Calculations with Quantum ESPRESSO 7.5 at the LDA level furnish the elastic constant C33 and elastic constant C44 of the 9 crystals that contain hafnium collected in the following table.

| crystal | structure | C33 (GPa) | C44 (GPa) |
|---|---|---|---|
| ZrHfSe4 | P-3m1 | 50 | 15 |
| HfBN2Cl | I-4m2 | 316 | 15 |
| HfTiN2 | P-6m2 | 636 | 119 |
| HfSeS | P3m1 | 47 | 13 |
| HfTi2C3 | I4/mmm | 581 | 171 |
| Hf2TaC3 | P-3m1 | 556 | 244 |
| HfH2 | I4/mmm | 188 | 45 |
| Hf3TiB8 | P6/mmm | 489 | 283 |
| Hf2TiC3 | P-3m1 | 498 | 207 |

In most cases, the crystal with the higher elastic constant C44 of a given pair is also the one with the higher elastic constant C33. Compare Hf3TiB8 with HfTiN2: the elastic constant C44 is higher for Hf3TiB8 (283 GPa, against 119 GPa), whereas the elastic constant C33 is lower (489 GPa, against 636 GPa). For the other crystals the mean elastic constant C44 is 66 GPa, while for the 4 that contain titanium it is 195 GPa. Of the crystals in the table, Hf3TiB8 has the highest elastic constant C44, at 283 GPa, and HfSeS the lowest, at 13 GPa.